Below are calculated density of states near the Fermi level, outward shift of the neighbours and defect formation energy for 9 point defects in crystals that contain carbon. The method throughout is PBE, and the code is VASP 6.6.1.

```
crystal	crystal structure	defect	DOS within 0.4 eV of the Fermi level (states/eV per atom)	mean outward shift of neighbours (Å)	defect formation energy (eV)
LiBC5	Amm2	B-on-C antisite (site 1 of 3), cell of 28 atoms	0.1	0.060	1.058
Si3GeSn2C4	Cm	Ge-on-Si antisite (next to 2 C), cell of 30 atoms	0.1	0.076	0.802
Si5Ge2SnC4	P3m1	Si-on-Ge antisite (3-fold site), cell of 36 atoms	0.2	-0.038	-0.298
Zr3NbC4	R-3m	Nb vacancy, cell of 31 atoms	0.3	0.087	7.304
Hf2TiCN2	P-3m1	Hf vacancy, cell of 23 atoms	0.3	0.089	5.299
HfTi5C3N3	Pm	N-on-C antisite (site 2 of 3), cell of 24 atoms	0.3	0.010	-1.779
Hf4CS2N	P-3m1	N vacancy, cell of 31 atoms	0.3	0.012	2.966
WSiC2	P6_3mc	C vacancy (4-fold site), cell of 31 atoms	0.4	0.028	0.401
Cr2W2CN	P4mm	Cr-on-W antisite (next to 1 C and 4 N), cell of 24 atoms	0.5	-0.028	-0.437
```

If you sort by defect formation energy, you will see the outward shift of the neighbours climb along with it for most of the crystals, though not for every one. For the Si-on-Ge antisite in Si5Ge2SnC4 and the N-on-C antisite in HfTi5C3N3 the rule breaks down. The defect formation energy is −0.298 eV for the Si-on-Ge antisite in Si5Ge2SnC4 and −1.779 eV for the N-on-C antisite in HfTi5C3N3, while the outward shift of the neighbours is −0.038 Å for the Si-on-Ge antisite in Si5Ge2SnC4 and 0.010 Å for the N-on-C antisite in HfTi5C3N3, so the outward shift of the neighbours of the Si-on-Ge antisite in Si5Ge2SnC4 is smaller. The highest defect formation energy belongs to the Nb vacancy in Zr3NbC4, with 7.304 eV, and the lowest defect formation energy to the N-on-C antisite in HfTi5C3N3, with −1.779 eV. Keep in mind that the defects are neutral and that their energies assume atoms are exchanged with the pure elements.